## Calculated change in volume per atom and maximum gap near the Fermi level of point defects in crystals that contain titanium

This page collects change in volume per atom and maximum gap near the Fermi level for 15 point defects in crystals that contain titanium. All values come from HSE06 calculations in the unnamed plane-wave code.

| crystal | crystal structure | defect | change in volume (%) | max. gap near the Fermi level (eV) |
|---|---|---|---|---|
| TiS2 | I4_1/amd | Zr-doped, cell of 24 atoms | 2.6 | 0.4 |
| MgTiNi2Sb2 | I-42d | 25% Te | 0.5 | 0.4 |
| SrTiO3 | I4/mcm | Ag-doped, cell of 40 atoms | 1.1 | 1.0 |
| TiFe4Si3 | P4/mmm | Sn-doped, cell of 32 atoms | 2.7 | 1.1 |
| CaTiO3 | Pnma | P-doped, cell of 40 atoms | 5.5 | 1.4 |
| Sr3Ti2O7 | I4/mmm | P-doped, cell of 48 atoms | 3.7 | 1.5 |
| Ti3Pb2O8 | C2/m | Sb-doped, cell of 26 atoms | 1.6 | 1.9 |
| TiO2 | I4_1/amd | 25% Pd | 0.8 | 2.7 |
| Sr2TiO4 | I4/mmm | 5% Se | 4.4 | 2.9 |
| CaTiGeO5 | C2/c | Cl-doped, cell of 32 atoms | 3.9 | 2.9 |
| MgTi2O5 | Cmcm | Se-doped, cell of 48 atoms | 3.2 | 3.1 |
| BaTiO3 | Amm2 | Y-doped, cell of 40 atoms | -3.2 | 3.6 |
| TiBi2O5 | Cmc2_1 | S-doped, cell of 32 atoms | 3.6 | 3.6 |
| TiZnO3 | R-3 | 12.5% Cd | 1.8 | 4.8 |
| Zr3TiO8 | P-43m | Hf-doped, cell of 48 atoms | 0.7 | 5.3 |

In this table, maximum gap near the Fermi level and change in volume per atom show no clear relation.